Point defects in crystals that contain silicon: maximum shift of a host atom and density of states near the Fermi level

Below are maximum shift of a host atom and density of states near the Fermi level for 12 point defects in crystals that contain silicon. Every value is a calculated result. The calculations used PBE and were run in VASP.

| crystal | crystal structure | defect | max. shift of a host atom (Å) | DOS within 0.4 eV of the Fermi level (states/eV per atom) |
|---|---|---|---|---|
| La2FeRuSi2 | P-4m2 | La vacancy, cell of 23 atoms | 0.057 | 0.80 |
| MoSiGe | I4mm | Ge-on-Mo antisite, cell of 27 atoms | 0.085 | 0.28 |
| WSiGe | Pm | W vacancy (site 4 of 4), cell of 23 atoms | 0.136 | 0.17 |
| Pt2Si | I4/mmm | Pt-on-Si antisite, cell of 24 atoms | 0.143 | 0.40 |
| WSi2 | I4/mmm | H interstitial, −2.4% biaxial strain in the (001) plane, cell of 28 atoms | 0.149 | 0.17 |
| HfTiSi4 | Amm2 | Si vacancy (site 1 of 4), cell of 29 atoms | 0.264 | 0.29 |
| CoSi2 | fluorite | N interstitial, cell of 25 atoms | 0.322 | 0.31 |
| Co2NiSi6 | P-3m1 | N interstitial, cell of 37 atoms | 0.326 | 0.23 |
| CoNiSi4 | I4_1/amd | O interstitial, cell of 25 atoms | 0.351 | 0.20 |
| Si2GeC | P3m1 | Ge-on-Si antisite (3-fold site), cell of 36 atoms | 0.390 | 0.17 |
| ZrTiSi4 | F222 | Si vacancy (next to 9 Si, 3 Ti and 2 Zr), cell of 35 atoms | 0.928 | 0.45 |
| ZrTiSi2 | Pmn2_1 | Zr interstitial, cell of 33 atoms | 3.064 | 0.43 |

In this table, the density of states near the Fermi level and the maximum shift of a host atom show no clear relation. Consider the 3 crystals that contain germanium. Their density of states near the Fermi level averages 0.21 states/eV per atom. The remaining crystals average 0.36 states/eV per atom.